Calculated Fermi velocity, maximum atomic spin moment, degree of spin polarisation near the Fermi level and density of states near the Fermi level for crystals of space group R-3m

Below are the Fermi velocity, maximum atomic spin moment, degree of spin polarisation near the Fermi level and density of states near the Fermi level of 9 crystals of space group R-3m. None of these numbers are measured. They come from PBE calculations done in VASP. For the structures themselves, a relaxation with PBEsol was done first, and these calculations start from it.

| crystal | mean Fermi velocity (×10⁵ m/s) | max. spin moment of an atom (μB) | degree of spin polarisation (%) | DOS within 0.2 eV of the Fermi level (states/eV per atom) |
|---|---|---|---|---|
| MgFeO2 | 2.02 | 3.6 | 100.00 | 0.4 |
| Mn2PCl | 2.76 | 2.8 | 15.17 | 0.6 |
| Mn2PBr | 2.61 | 2.7 | 20.16 | 0.6 |
| Mn2PI | 2.53 | 2.6 | 27.42 | 0.7 |
| NbCrN2 | 4.80 | 2.1 | 3.23 | 0.5 |
| Co2RhIr | 3.51 | 1.6 | 13.55 | 1.4 |
| LiNiO2 | 1.64 | 0.8 | 99.99 | 0.6 |
| Ni3Au | 2.38 | 0.7 | 74.43 | 1.4 |
| CoW | 4.27 | 0.5 | 12.40 | 1.1 |

On the whole, the maximum atomic spin moment goes down as the density of states near the Fermi level goes up: where the density of states near the Fermi level is higher, the maximum atomic spin moment is usually smaller. The trend does not hold everywhere. Mn2PCl has a higher density of states near the Fermi level than NbCrN2 (0.6 states/eV per atom vs. 0.5 states/eV per atom), and still its maximum atomic spin moment (2.8 μB) is larger than that of NbCrN2 (2.1 μB).